# Calculated surface energy, minimum direct gap and electron affinity of films with (001) faces

The table lists the surface energy, minimum direct gap and electron affinity of 12 films with (001) faces, as calculated with PBEsol in VASP.

| crystal | crystal structure | film | surface energy (J/m²) | minimum direct gap (eV) | electron affinity (eV) |
|---|---|---|---|---|---|
| CsCl(001) | rock salt | 10.4 Å | 0.098 | 4.735 | 1.1 |
| CaMgO4(001) | P2_1/c | 7.7 Å | 0.695 | 3.140 | 1.6 |
| NaMgSb(001) | P4/nmm | 7.6 Å | 0.227 | 1.335 | 1.9 |
| KHgS(001) | C2/m | 14.2 Å | 0.174 | 1.220 | 2.0 |
| LiMgN(001) | Pnma | 7.5 Å | 1.896 | 0.451 | 2.7 |
| Na3PS4(001) | I-43m | 17.3 Å | 0.311 | 2.322 | 3.4 |
| Mg2ZnO3(001) | Immm | 4.5 Å | 2.353 | 0.404 | 3.5 |
| BaSeS3(001) | P2_1/m | 6.8 Å | 0.182 | 1.323 | 3.7 |
| RbTcO4(001) | I4_1/a | 6.5 Å | 0.128 | 3.648 | 3.8 |
| Na4SnS4(001) | P-42_1c | 10.4 Å | 0.394 | 2.120 | 3.8 |
| Co2SbAsSe2(001) | P2_1 | 11.6 Å | 1.058 | 0.228 | 4.6 |
| ZnSn2O5(001) | Cmcm | 10.3 Å | 1.682 | 0.885 | 5.8 |

The minimum direct gap is largest for CsCl(001) and smallest for Co2SbAsSe2(001), with values of 4.735 eV and 0.228 eV respectively. Where the minimum direct gap is larger, the surface energy is usually lower. One exception is given by CaMgO4(001) and KHgS(001), with values of minimum direct gap of 3.140 eV and 1.220 eV and values of surface energy of 0.695 J/m² and 0.174 J/m². Here the crystal with the larger minimum direct gap, CaMgO4(001), has the higher surface energy.